Distance to the site's neighbours and change in volume per atom of point defects in crystals that contain antimony

Below are distance to the site's neighbours and change in volume per atom for 14 point defects in crystals that contain antimony. They come from calculations with r2SCAN, carried out in VASP.

| crystal | crystal structure | defect | mean distance to neighbours (Å) | change in volume (%) |
|---|---|---|---|---|
| In4SbP3 | P-43m | N-doped, cell of 32 atoms | 2.2515 | -2.849 |
| AlIn3SbAsP2 | Pm | 16.7% Zn | 2.5116 | -3.709 |
| GaIn7Sb8 | P-4m2 | 12.5% Ge | 2.6317 | -2.740 |
| Ga5SbAs4 | R3m | Pb-doped, cell of 30 atoms | 2.7460 | 3.176 |
| Al5InSb3As3 | P3m1 | Pb-doped, cell of 48 atoms | 2.7744 | 0.989 |
| Al2GaSb3 | P3m1 | 6.25% Hg | 2.7789 | 0.487 |
| Ga3SbAs2 | P3m1 | 16.7% Sn | 2.8160 | 5.411 |
| La2Zn2SbAsO2 | P4mm | 25% Ga | 2.8281 | 1.440 |
| Al4GaSb2As3 | Imm2 | Pb-doped, cell of 30 atoms | 2.8295 | 2.689 |
| In7Sb5As2 | R3m | 14.3% Pb | 2.8372 | 2.990 |
| RuSb2 | Pnnm | 25% Sn | 2.9046 | 0.681 |
| Mg3Sb2 | P-3m1 | Sn-doped, cell of 30 atoms | 2.9132 | -0.020 |
| Pa3Sb4 | I-43d | 16.7% Zr | 3.0987 | -1.857 |
| SrLiSb | Pnma | Se-doped, cell of 24 atoms | 3.2842 | -1.771 |

The largest change in volume per atom in the table belongs to Ga3SbAs2 with 16.7% Sn (5.411 %), the smallest to AlIn3SbAsP2 with 16.7% Zn (-3.709 %). Across these crystals, the distance to the site's neighbours does not follow the change in volume per atom in any obvious way. Among the 7 crystals that contain arsenic, the mean change in volume per atom is 1.855 %, compared with -1.153 % for the remaining ones.